**Band gap, electron affinity and energy above the bulk for sheets that contain selenium**

The table below gives calculated band gap, electron affinity and energy above the bulk for 12 sheets that contain selenium, obtained with PBE+D3(BJ) as implemented in the unnamed plane-wave code.

```
crystal           form  band gap (eV)  electron affinity (eV)  energy above the bulk (J/m²)
PtSe2     single layer          1.356                   4.293                         0.653
Pt3Se4S2  single layer          1.540                   4.341                         0.601
MgSbSe3       3 layers          0.934                   4.952                         0.374
HfSeS         2 layers          0.646                   5.051                         0.432
WSe2          2 layers          1.273                   3.650                         0.606
GeAsSe        3 layers          1.563                   3.959                         0.380
ZrSeS     single layer          0.465                   5.312                         0.416
GaSe          4 layers          1.165                   4.049                         0.306
GaIn2Se3  single layer          1.732                   4.199                         0.305
Ga3Te2Se  single layer          1.561                   3.548                         0.325
ZnCd3Se4      5 layers          0.935                   4.817                         0.531
Zr3HfSe8      3 layers          0.250                   5.235                         0.468
```

In most cases, the entries with a larger electron affinity are those with a smaller band gap. Pt3Se4S2 and GaSe go against this tendency. The electron affinity of Pt3Se4S2 is larger (4.341 eV compared with 4.049 eV), but its band gap, at 1.540 eV, is larger than the 1.165 eV of GaSe. Likewise, GaIn2Se3 has a larger electron affinity than WSe2 (4.199 eV versus 3.650 eV), whilst its band gap is larger (1.732 eV versus 1.273 eV). Of the crystals listed, Ga3Te2Se has the smallest electron affinity (3.548 eV) and ZrSeS the largest (5.312 eV).